This entry records the maximum shift of a host atom and defect formation energy of 11 point defects in crystals that contain caesium. The values came from SevenNet-0 calculations run in SevenNet 0.13.0.

```
crystal     crystal structure                                                                            defect  max. shift of a host atom (Å)  defect formation energy (eV)
Cs2PtCl6                Fm-3m                                                 Li interstitial, cell of 37 atoms                           0.52                        -2.425
CsAgC2               P4_2/mmc                                                  O interstitial, cell of 33 atoms                           0.68                        -1.653
CsO2                   I4/mmm                                                  N interstitial, cell of 25 atoms                           0.81                        -0.774
Cs2O                     R-3m                                                      Cs vacancy, cell of 35 atoms                           0.43                         0.176
CsCd4As3                 R-3m                                        As vacancy (4-fold site), cell of 31 atoms                           1.72                         0.823
CsRbI2                   R-3m                                                       I vacancy, cell of 27 atoms                           0.36                         1.710
CsBe2BO3F2                R32                                                 Be interstitial, cell of 37 atoms                           1.04                         2.637
CsHgF3                 P4/mmm  F vacancy (site 1 of 2), +2% biaxial strain in the (001) plane, cell of 29 atoms                           0.37                         2.648
CsFeS2                   Immm                                                      Fe vacancy, cell of 31 atoms                           0.17                         2.755
Cs3RbF4                 Pm-3m                               F vacancy (next to 4 Cs and 2 Rb), cell of 31 atoms                           0.30                         3.626
CsAlO2                  Fd-3m                                                       O vacancy, cell of 31 atoms                           0.29                         6.783
```

The table showed a tendency for the defect formation energy to be lower in crystals whose maximum shift of a host atom was larger. Against this tendency, the defect formation energy of the As vacancy in CsCd4As3 (0.823 eV) was higher than that of the Li interstitial in Cs2PtCl6 (-2.425 eV), even though the As vacancy in CsCd4As3 had the larger maximum shift of a host atom (1.72 Å against 0.52 Å). The defect formation energy was highest for the O vacancy in CsAlO2 (6.783 eV) and lowest for the Li interstitial in Cs2PtCl6 (-2.425 eV).

The defect energies were calculated for neutral defects, with atoms exchanged with the pure elements.